Fermi velocity and volume per atom were calculated for 6 crystals of space group Cmmm with PBE in SIESTA and are collected below. Mean atomic mass is not a calculated result. It follows from the formula. PBE usually gives volumes slightly larger than measured, and so densities slightly too low.

| crystal | mean Fermi velocity (×10⁵ m/s) | mean atomic mass (u) | volume per atom (Å³) |
|---|---|---|---|
| AgW | 5.38 | 145.9 | 16.9 |
| MnMo | 4.33 | 75.4 | 13.8 |
| ZrSi | 4.32 | 59.7 | 18.3 |
| AgIr3 | 3.10 | 171.1 | 15.1 |
| Co2NiPd | 2.98 | 70.7 | 12.2 |
| Ni3Ag | 2.14 | 71.0 | 12.7 |

Crystals with a higher Fermi velocity mostly have a larger volume per atom as well. AgW vs ZrSi: the Fermi velocity of AgW is higher (5.38 ×10⁵ m/s vs 4.32 ×10⁵ m/s), its volume per atom smaller (16.9 Å³ vs 18.3 Å³). Contrary to the trend.